# Crystals of space group Cm that contain oxygen: formation energy and band gap

This table gives formation energy and band gap for 13 crystals of space group Cm that contain oxygen. None of these values are measured. They come from PBE calculations carried out in Quantum ESPRESSO 7.5. The mean atomic mass in the table is not a result of the calculations. It follows directly from the formula.

| crystal | formation energy (eV/atom) | band gap (eV) | mean atomic mass (u) |
|---|---|---|---|
| CuSn5O6 | -1.11 | 0.000 | 62.76 |
| Mg2Zn2CdCuO6 | -1.54 | 0.000 | 37.61 |
| MgZnCd4O6 | -1.32 | 0.258 | 52.94 |
| ZnAlGa3CdO8 | -1.76 | 1.174 | 38.71 |
| Mg3Zn5O8 | -1.85 | 1.706 | 32.99 |
| KAgN2O4 | -0.55 | 2.174 | 29.87 |
| Rb6AlGaO6 | -1.71 | 2.457 | 50.39 |
| Lu3GaO6 | -3.09 | 3.022 | 69.06 |
| KZrTiBiO6 | -2.48 | 3.082 | 48.32 |
| Hf2Si2SO7 | -2.79 | 3.453 | 46.43 |
| LuAlO3 | -3.24 | 3.655 | 49.99 |
| Hf2SiGeO8 | -2.70 | 4.306 | 48.81 |
| La2SiGeO7 | -2.84 | 4.316 | 44.59 |

The formation energy is highest for KAgN2O4 (-0.55 eV/atom) and lowest for LuAlO3 (-3.24 eV/atom). The band gap and the formation energy tend to move in opposite directions here: a larger band gap usually comes with a lower formation energy. The trend does not hold for KAgN2O4 and Mg2Zn2CdCuO6. The band gap is 2.174 eV for KAgN2O4 and 0.000 eV for Mg2Zn2CdCuO6, while the formation energy is -0.55 eV/atom and -1.54 eV/atom respectively, so the formation energy of KAgN2O4 is higher.

A word of caution: calculations like these cannot show whether all of these crystals can be made, and a few of them exist only on paper.